Band gaps in crystals of space group Amm2

This table gives calculated band gaps of 13 crystals of space group Amm2. The calculations were done with r2SCAN in GPAW. Mean atomic masses are taken from the formulas, not from the calculations.

```
crystal       band gap (eV)  mean atomic mass (u)
NbW3Mo2                 0.0                 139.4
Ga3InAs4                0.4                  78.0
Al3NiPtMo               0.0                  71.8
Hf3Nb5C5N3              0.0                  68.9
Ti4Ta2WMoSi8            0.0                  66.1
Ta3VS10                 0.6                  65.3
Ti4NbW2MoSi8            0.0                  60.8
Cu3SbS4                 0.0                  55.1
Y4ZrHfO10               4.8                  49.1
RbNbO3                  3.1                  45.3
Al4SbP3                 0.7                  40.3
K3Ta2NbB2O12            2.9                  39.3
YSc4InN6                1.5                  39.0
```

Band gap and mean atomic mass mostly change in opposite directions, with larger band gaps going along with lower mean atomic masses. Compare Ga3InAs4 and Ti4NbW2MoSi8. With 0.4 eV, the band gap of Ga3InAs4 is larger than the 0.0 eV of Ti4NbW2MoSi8, yet its mean atomic mass, 78.0 u, is higher than 60.8 u. A further case is Y4ZrHfO10 against YSc4InN6. Although Y4ZrHfO10 has the larger band gap (4.8 eV versus 1.5 eV), its mean atomic mass is higher, at 49.1 u compared with 39.0 u for YSc4InN6. Averaged over the 3 crystals that contain oxygen, the band gap is 3.6 eV. For the remaining crystals it is 0.3 eV.